# Lattice parameter a, density and formation energy of crystals with the spinel structure that contain sulfur

Each row gives the calculated lattice parameter a, density and formation energy of one of 20 crystals with the spinel structure that contain sulfur (PET-OMat-S, UPET).

| crystal | a (Å) | density (g/cm³) | formation energy (eV/atom) |
|---|---|---|---|
| CaCr2S4 | 10.55 | 3.08 | -1.017 |
| Ti2CuS4 | 10.01 | 3.80 | -1.163 |
| Cr2HgS4 | 10.34 | 5.20 | -0.576 |
| Sc2CdS4 | 10.83 | 3.46 | -1.567 |
| Mn2ZnS4 | 9.81 | 4.27 | -0.627 |
| ZnCo2S4 | 9.63 | 4.63 | -0.520 |
| CaTi2S4 | 10.72 | 2.85 | -1.435 |
| CuIr2S4 | 9.92 | 7.84 | -0.376 |
| MgSc2S4 | 10.70 | 2.63 | -1.791 |
| NiRh2S4 | 9.72 | 5.68 | -0.478 |
| Mn2NiS4 | 9.59 | 4.48 | -0.616 |
| Cr2CdS4 | 10.32 | 4.17 | -0.715 |
| ZnFe2S4 | 9.66 | 4.49 | -0.464 |
| ZnIn2S4 | 10.74 | 4.54 | -0.624 |
| Co2CuS4 | 9.47 | 4.84 | -0.428 |
| CaCo2S4 | 10.12 | 3.67 | -0.691 |
| ZnCr2S4 | 10.04 | 3.91 | -0.775 |
| Cr2CuS4 | 9.83 | 4.14 | -0.641 |
| Fe2NiS4 | 9.41 | 4.77 | -0.435 |
| Co2PdS4 | 9.57 | 5.33 | -0.411 |

Broadly, lattice parameter a and formation energy run opposite, so a larger lattice parameter a usually means a lower formation energy. Compare ZnIn2S4 and Ti2CuS4: the lattice parameter a is 10.74 Å against 10.01 Å, so larger for ZnIn2S4, but the formation energy of ZnIn2S4, -0.624 eV/atom, is higher than the -1.163 eV/atom of Ti2CuS4. A further exception concerns CuIr2S4 and Mn2NiS4. Although the lattice parameter a of CuIr2S4 is larger (9.92 Å against 9.59 Å), its formation energy is higher (-0.376 eV/atom against -0.616 eV/atom). Averaged over the 3 crystals that contain nickel, the lattice parameter a is 9.57 Å, against 10.13 Å for the remainder.